### Calculated volume per atom and minimum optical phonon frequency for crystals of space group P-4m2

I used VASP 6.6.1 with PBEsol to calculate the volume per atom and minimum optical phonon frequency of the 15 crystals of space group P-4m2 in this table.

\begin{tabular}{lrr}
\hline
crystal & volume per atom (Å³) & min. optical phonon at Γ (cm⁻¹) \\
\hline
Zn4Te3Se & 26.50 & 43.8 \\
ZrTiPd2Sn2 & 20.10 & 100.4 \\
AlIn3As4 & 26.77 & 47.6 \\
AlSb3P4 & 25.30 & -47.8 \\
Al5GaSb6 & 29.22 & 43.3 \\
Co2IN & 15.23 & 70.7 \\
NbSnC2 & 15.13 & 118.2 \\
Al3BSb4 & 26.30 & 44.5 \\
ZnPbP2 & 23.52 & 63.4 \\
Al5GaP6 & 20.41 & 77.1 \\
Al5GaAs6 & 22.89 & 59.1 \\
CdPbS2 & 29.48 & 35.5 \\
Cd3HgTe4 & 34.31 & 23.9 \\
GaIn5As6 & 27.30 & 40.3 \\
Al6AsP5 & 20.86 & 76.5 \\
\hline
\end{tabular}

The minimum optical phonon frequency ranges from −47.8 cm⁻¹ for AlSb3P4 to 118.2 cm⁻¹ for NbSnC2. Sorting by volume per atom roughly reverses the order by minimum optical phonon frequency, since larger volumes per atom tend to come with lower minimum optical phonon frequencies. One pair that does not fit is Al5GaSb6 (volume per atom 29.22 Å³, minimum optical phonon frequency 43.3 cm⁻¹) and AlSb3P4 (volume per atom 25.30 Å³, minimum optical phonon frequency −47.8 cm⁻¹). The volume per atom of Al5GaSb6 is larger, and still its minimum optical phonon frequency is higher. I find a steady decrease in minimum optical phonon frequency when one element moves down its group: Al5GaP6 77.1 cm⁻¹, Al5GaAs6 59.1 cm⁻¹, Al5GaSb6 43.3 cm⁻¹. Averaged over the 3 crystals that contain antimony, the minimum optical phonon frequency is 13.3 cm⁻¹. For the rest it is 63.0 cm⁻¹.

Where the table shows a phonon frequency below zero, the frequency is in fact imaginary, so the structure would not stay in this form.